Table of elastic constant C33, Young's modulus, minimum direct gap and elastic constant C44, crystals of three elements

For 15 crystals of three elements, elastic constant C33, Young's modulus, minimum direct gap and elastic constant C44 were computed. The method was r2SCAN, and the program was VASP. The table shows the results.

| crystal | C33 (GPa) | Young's modulus (GPa) | minimum direct gap (eV) | C44 (GPa) |
|---|---|---|---|---|
| RbClO3 (R3m) | 24.1 | 31.0 | 5.7 | 14 |
| RbBrO3 (R3m) | 30.2 | 36.6 | 4.3 | 16 |
| KTlBr2 (P-3m1) | 30.6 | 18.2 | 3.7 | 12 |
| AlAgTe2 (I-42d) | 60.1 | 47.4 | 1.7 | 24 |
| MgHgS2 (P-4m2) | 67.0 | 47.7 | 1.5 | 26 |
| InCuTe2 (I-42d) | 67.8 | 56.9 | 0.4 | 30 |
| Mg2TeS (R3m) | 84.3 | 45.5 | 2.1 | 14 |
| GaAgSe2 (P-4m2) | 86.3 | 49.9 | 0.3 | 22 |
| Cd4SeS3 (P3m1) | 90.0 | 44.6 | 1.3 | 14 |
| Ca4P2O (I4/mmm) | 130.9 | 116.8 | 1.9 | 44 |
| MgCdSe2 (P-3m1) | 136.9 | 62.5 | 1.4 | 14 |
| AlCuSe2 (R-3m) | 253.9 | 53.2 | 2.1 | 4 |
| Y3InN4 (R-3m) | 328.5 | 259.8 | 1.9 | 92 |
| Sc2InN3 (I4/mmm) | 340.0 | 334.1 | 1.0 | 149 |
| AlGaO3 (R3c) | 426.4 | 340.4 | 4.8 | 119 |

Where the Young's modulus is higher, the elastic constant C33 is mostly higher too. MgHgS2 does not follow this. Its Young's modulus is higher than that of Cd4SeS3, 47.7 GPa against 44.6 GPa. Yet its elastic constant C33 is lower: 67.0 GPa against 90.0 GPa. The mean Young's modulus is 216.9 GPa for the 3 crystals that contain indium. It is 74.5 GPa for the rest.